### Computed volume per atom, bulk modulus and formation energy for crystals of space group Amm2

The table lists the volume per atom, bulk modulus and formation energy of 8 crystals of space group Amm2. All values were calculated with PET-OMAD-S in UPET.

| crystal | volume per atom (Å³) | bulk modulus (GPa) | formation energy (eV/atom) |
|---|---|---|---|
| La2Al4Cu3Ag3 | 18.042 | 90.7 | -0.3255 |
| Cd4SeS3 | 25.550 | 57.8 | -0.6112 |
| Ti3WSi8 | 13.838 | 146.4 | -0.5290 |
| TaNbAl6 | 15.614 | 121.0 | -0.3658 |
| Zr3HfCN3 | 11.907 | 235.4 | -1.7610 |
| TaNb4VN6 | 10.123 | 299.6 | -1.3050 |
| AlIn3Sb2P2 | 28.298 | 54.0 | -0.1341 |
| Y3Mg3CuAg2 | 21.943 | 54.0 | -0.0815 |

As a rule, a higher bulk modulus goes with a smaller volume per atom in this table. Compare Cd4SeS3 with Y3Mg3CuAg2. Cd4SeS3 has a bulk modulus of 57.8 GPa, Y3Mg3CuAg2 one of 54.0 GPa. Still, Cd4SeS3 has a larger volume per atom, with 25.550 Å³ against 21.943 Å³.

Calculations of this kind do not show whether all of these crystals can be made. Some of them exist only on paper.